# Band gaps of crystals with the wurtzite structure

For 9 crystals with the wurtzite structure, the band gaps were calculated at the PBEsol+D3(BJ) level in PySCF. The results are tabulated below. The structures were not relaxed in these runs. They had been relaxed earlier with PBEsol. The mean atomic mass listed was obtained from the formula of each crystal.

| crystal | mean atomic mass (u) | band gap (eV) |
|---|---|---|
| LiF | 13.0 | 7.508 |
| AlN | 20.5 | 4.189 |
| AlP | 29.0 | 1.853 |
| ZnO | 40.7 | 0.610 |
| GeC | 42.3 | 2.438 |
| InN | 64.4 | 0.000 |
| ZnSe | 72.2 | 1.219 |
| InP | 72.9 | 0.600 |
| InSb | 118.3 | 0.000 |

A larger band gap mostly went together with a lower mean atomic mass. InP and InN went against this trend. InP had the larger band gap of the two (0.600 eV against 0.000 eV), yet its mean atomic mass was higher: 72.9 u against 64.4 u. The 3 crystals that contain indium had a mean band gap of 0.200 eV, the others one of 2.970 eV.